## The Poisson's ratio and maximum zone-centre phonon frequency without LO shift of crystals that contain niobium

We have now completed PBEsol calculations in the unnamed code for 18 crystals that contain niobium, and the table below gives the resulting Poisson's ratio and maximum zone-centre phonon frequency without LO shift for each of them.

```json
[
  {"crystal": "NbNiSi (half-Heusler)", "Poisson's ratio": 0.32, "max. phonon at Γ, no LO shift (cm⁻¹)": 307.00},
  {"crystal": "Nb2VWO8 (Cmm2)", "Poisson's ratio": 0.31, "max. phonon at Γ, no LO shift (cm⁻¹)": 735.99},
  {"crystal": "TiNbAl2 (I4/mmm)", "Poisson's ratio": 0.30, "max. phonon at Γ, no LO shift (cm⁻¹)": 315.16},
  {"crystal": "ScNbO4 (P2_1)", "Poisson's ratio": 0.30, "max. phonon at Γ, no LO shift (cm⁻¹)": 784.98},
  {"crystal": "NbPdSi (P-62m)", "Poisson's ratio": 0.29, "max. phonon at Γ, no LO shift (cm⁻¹)": 376.88},
  {"crystal": "Nb3CN2 (I4/mmm)", "Poisson's ratio": 0.27, "max. phonon at Γ, no LO shift (cm⁻¹)": 648.46},
  {"crystal": "Ta2NbCN2 (Amm2)", "Poisson's ratio": 0.26, "max. phonon at Γ, no LO shift (cm⁻¹)": 767.34},
  {"crystal": "Nb3AsP2 (C2)", "Poisson's ratio": 0.26, "max. phonon at Γ, no LO shift (cm⁻¹)": 402.97},
  {"crystal": "HfNbV2N4 (P3m1)", "Poisson's ratio": 0.26, "max. phonon at Γ, no LO shift (cm⁻¹)": 689.66},
  {"crystal": "Ta2NbN3 (P-6)", "Poisson's ratio": 0.25, "max. phonon at Γ, no LO shift (cm⁻¹)": 688.88},
  {"crystal": "NbAlWC (P-6m2)", "Poisson's ratio": 0.24, "max. phonon at Γ, no LO shift (cm⁻¹)": 671.60},
  {"crystal": "HfNbCN (I4_1md)", "Poisson's ratio": 0.23, "max. phonon at Γ, no LO shift (cm⁻¹)": 637.87},
  {"crystal": "TaNbC2 (R-3m)", "Poisson's ratio": 0.23, "max. phonon at Γ, no LO shift (cm⁻¹)": 672.32},
  {"crystal": "Li2NbVO6 (R-3)", "Poisson's ratio": 0.22, "max. phonon at Γ, no LO shift (cm⁻¹)": 865.39},
  {"crystal": "HfTa2NbC4 (C2/m)", "Poisson's ratio": 0.22, "max. phonon at Γ, no LO shift (cm⁻¹)": 689.48},
  {"crystal": "TiTaNbC3 (Imm2)", "Poisson's ratio": 0.21, "max. phonon at Γ, no LO shift (cm⁻¹)": 666.79},
  {"crystal": "TiNbAlC (P-6m2)", "Poisson's ratio": 0.21, "max. phonon at Γ, no LO shift (cm⁻¹)": 658.58},
  {"crystal": "HfTaNb2C4 (P4/mmm)", "Poisson's ratio": 0.21, "max. phonon at Γ, no LO shift (cm⁻¹)": 652.57}
]
```

The highest maximum zone-centre phonon frequency without LO shift in the table belongs to Li2NbVO6 (865.39 cm⁻¹), and the lowest to NbNiSi (307.00 cm⁻¹). No consistent trend links the maximum zone-centre phonon frequency without LO shift to the Poisson's ratio across these crystals. For the rest of the table the mean maximum zone-centre phonon frequency without LO shift is 589.70 cm⁻¹, whereas for the 3 crystals that contain oxygen it is 795.45 cm⁻¹.